## Electron affinity, band gap and ionisation energy of films with (100) faces

Each row of the table belongs to one of 12 films with (100) faces and shows its electron affinity, band gap and ionisation energy, as SIESTA 5.4.2 calculates them with PW91. A relaxation with PBEsol precedes these calculations and supplies the structures.

```json
[
  {"crystal": "HfO2(100)", "crystal structure": "–", "film": "7 Å, O at the surface", "electron affinity (eV)": 1.967, "band gap (eV)": 3.73, "ionisation energy (eV)": 5.7},
  {"crystal": "SrZrO3(100)", "crystal structure": "Pnma", "film": "8.7 Å", "electron affinity (eV)": 2.028, "band gap (eV)": 3.56, "ionisation energy (eV)": 5.6},
  {"crystal": "ZrO2(100)", "crystal structure": "P4_2/nmc", "film": "7.2 Å", "electron affinity (eV)": 2.405, "band gap (eV)": 3.42, "ionisation energy (eV)": 5.8},
  {"crystal": "YAlO3(100)", "crystal structure": "Pnma", "film": "5.3 Å", "electron affinity (eV)": 2.326, "band gap (eV)": 3.40, "ionisation energy (eV)": 5.7},
  {"crystal": "Li3PS4(100)", "crystal structure": "I-42m", "film": "11.1 Å", "electron affinity (eV)": 3.149, "band gap (eV)": 2.33, "ionisation energy (eV)": 5.5},
  {"crystal": "MgZnO2(100)", "crystal structure": "Pmn2_1", "film": "9.8 Å", "electron affinity (eV)": 3.423, "band gap (eV)": 2.27, "ionisation energy (eV)": 5.7},
  {"crystal": "Al2GaAs3(100)", "crystal structure": "Imm2", "film": "8.0 Å", "electron affinity (eV)": 4.031, "band gap (eV)": 1.14, "ionisation energy (eV)": 5.2},
  {"crystal": "YSc2InN4(100)", "crystal structure": "I-4m2", "film": "9.3 Å", "electron affinity (eV)": 2.482, "band gap (eV)": 1.02, "ionisation energy (eV)": 3.5},
  {"crystal": "In2O3(100)", "crystal structure": "C2/m", "film": "5.8 Å", "electron affinity (eV)": 5.519, "band gap (eV)": 0.84, "ionisation energy (eV)": 6.4},
  {"crystal": "GaIn4Sb5(100)", "crystal structure": "Imm2", "film": "9.1 Å", "electron affinity (eV)": 3.677, "band gap (eV)": 0.79, "ionisation energy (eV)": 4.5},
  {"crystal": "AlIn2P3(100)", "crystal structure": "I-4m2", "film": "6.1 Å", "electron affinity (eV)": 4.689, "band gap (eV)": 0.50, "ionisation energy (eV)": 5.2},
  {"crystal": "Si3C(100)", "crystal structure": "Pmn2_1", "film": "6.7 Å", "electron affinity (eV)": 4.481, "band gap (eV)": 0.17, "ionisation energy (eV)": 4.6}
]
```

The electron affinity ranges from 1.967 eV for HfO2(100) to 5.519 eV for In2O3(100). Crystals with a larger electron affinity mostly have a smaller band gap. MgZnO2(100) runs against this tendency: its electron affinity is larger than that of YSc2InN4(100) (3.423 eV against 2.482 eV), yet its band gap is larger (2.27 eV against 1.02 eV).